Crystals of two elements: formation energy and maximum atomic spin moment from calculation

The formation energy and maximum atomic spin moment shown for these 7 crystals of two elements are calculated values, obtained with PBE in GPAW 26.7.0. Mean atomic masses are fixed by the formula alone and are not outputs of the calculations.

```
crystal,structure,formation energy (eV/atom),max. spin moment of an atom (μB),mean atomic mass (u)
TaCo2,cubic Laves,-0.22,0.4,100
Fe3Co,C2/m,0.13,1.6,57
CoIr,Pm,0.05,1.7,126
CoIr3,Imm2,0.03,1.9,159
Mg7V,I4/mmm,0.15,2.4,28
MnPt3,Cu3Au type,-0.33,3.7,160
Li3Mn,P4/mmm,0.28,3.8,19
```

As a rule, though not without exceptions, the formation energy is lower where the mean atomic mass is higher. One pair that goes against it is CoIr and TaCo2. Although CoIr has the higher mean atomic mass, 126 u compared with 100 u, its formation energy of 0.05 eV/atom is higher than the -0.22 eV/atom of TaCo2. MnPt3 has the lowest formation energy in the set, -0.33 eV/atom, while that of Li3Mn is the highest, at 0.28 eV/atom.